Table of densities of states near the Fermi level for crystals of three elements

The table lists the densities of states near the Fermi level of 10 crystals of three elements, as calculated with r2SCAN in GPAW 26.7.0. The mean atomic masses are obtained from the formulas, not from the calculations.

| crystal | structure | mean atomic mass (u) | DOS within 0.2 eV of the Fermi level (states/eV per atom) |
|---|---|---|---|
| AlCoCu | half-Heusler | 49.82 | 1.2 |
| VCrB2 | Amm2 | 31.14 | 0.5 |
| Cu4Ag3Pt | Pmm2 | 96.61 | 0.2 |
| AlCuIr | Pmmm | 94.25 | 0.6 |
| Al4Co2Pt | Cm | 60.12 | 0.3 |
| ScInCu2 | Heusler | 71.72 | 0.3 |
| Mg3CuO4 | Pm-3m | 25.06 | 0.2 |
| Si4GeC | Imm2 | 32.83 | 0.0 |
| MoAsP | Cmc2_1 | 67.28 | 0.2 |
| LiMg2Tl | Heusler | 64.98 | 0.2 |

Of all crystals listed, AlCoCu has the highest density of states near the Fermi level (1.2 states/eV per atom), while Si4GeC has the lowest (0.0 states/eV per atom). Within this table, the mean atomic mass and the density of states near the Fermi level appear to be unrelated.